The lattice parameter a and Fermi velocity given below were computed for 10 crystals of the Cu3Au type at the LAK level, with VASP 6.6.1 used for all runs.

```
crystal  a (Å)  mean Fermi velocity (×10⁵ m/s)
ZnAl3    3.988                           15.31
Mg3Pd    4.207                           10.48
ScAl3    4.099                            8.54
Cu3Pd    3.757                            7.53
FePt3    3.944                            5.27
HfIr3    3.974                            4.80
FePd3    3.956                            4.23
FeNi3    3.580                            3.89
TiZn3    3.934                            3.87
AlNi3    3.578                            3.46
```

The largest lattice parameter a in the table is found for Mg3Pd (4.207 Å), and the smallest lattice parameter a for AlNi3 (3.578 Å). A larger lattice parameter a mostly goes together with a higher Fermi velocity in this table. A counterexample is given by FePd3 and Cu3Pd. Although FePd3 has the larger lattice parameter a (3.956 Å against 3.757 Å), a lower Fermi velocity is obtained for it (4.23 ×10⁵ m/s against 7.53 ×10⁵ m/s). No monotonic change in lattice parameter a is seen when one element is replaced by the next one down its group: FeNi3 3.580 Å, FePd3 3.956 Å, FePt3 3.944 Å. ZnAl3 and HfIr3 have almost the same lattice parameter a (3.988 Å and 3.974 Å), but clearly differ in Fermi velocity (15.31 ×10⁵ m/s and 4.80 ×10⁵ m/s).